Mean nearest-neighbour distance and density in a set of crystals of space group Cm

For 12 crystals of space group Cm, the mean nearest-neighbour distance and density were calculated with PBE+D3 using SIESTA, and the results are collected in the table below. The mean atomic mass listed here requires no calculation beyond averaging the atomic masses in the formula.

| crystal | mean nearest-neighbour distance (Å) | density (g/cm³) | mean atomic mass (u) |
|---|---|---|---|
| MgCd2O3 | 2.083 | 5.4 | 50 |
| Sn4Se3S5 | 2.657 | 4.9 | 73 |
| In3Sb3Te2SeS6 | 2.723 | 5.2 | 82 |
| Zn3HgTeS3 | 2.426 | 5.5 | 78 |
| Cd3HgTeS3 | 2.581 | 5.7 | 95 |
| InAlN2 | 1.972 | 5.4 | 42 |
| Na4SiGeO6 | 1.894 | 3.0 | 24 |
| In3Sb3Te5SeS3 | 2.818 | 5.9 | 102 |
| MgZn2CdO4 | 2.016 | 5.2 | 41 |
| GeSnSb4Te8 | 3.017 | 6.2 | 121 |
| BiSbTe2S | 2.956 | 6.6 | 124 |
| AlGaIn2Sb4 | 2.727 | 5.2 | 102 |

- As a rule, though not without exceptions, the crystals with a higher mean atomic mass are also those with a higher density.
- AlGaIn2Sb4 and Zn3HgTeS3 illustrate an exception: the mean atomic mass of AlGaIn2Sb4 (102 u) is higher than that of Zn3HgTeS3 (78 u), but the density of AlGaIn2Sb4 (5.2 g/cm³) is lower than that of Zn3HgTeS3 (5.5 g/cm³).
- The lower density of AlGaIn2Sb4 compared with Zn3HgTeS3, despite its heavier atoms, is explained by its volume per atom: 32.75 Å³, as opposed to 23.31 Å³.
- Another exception is found in In3Sb3Te2SeS6 and MgCd2O3. Although In3Sb3Te2SeS6 has the higher mean atomic mass, at 82 u compared with 50 u, its density is lower, being 5.2 g/cm³ against 5.4 g/cm³ for MgCd2O3.
- Volume per atom decides the comparison here. At 26.23 Å³ for In3Sb3Te2SeS6 and 15.10 Å³ for MgCd2O3, it more than offsets the heavier atoms of In3Sb3Te2SeS6, which is why In3Sb3Te2SeS6 is less dense.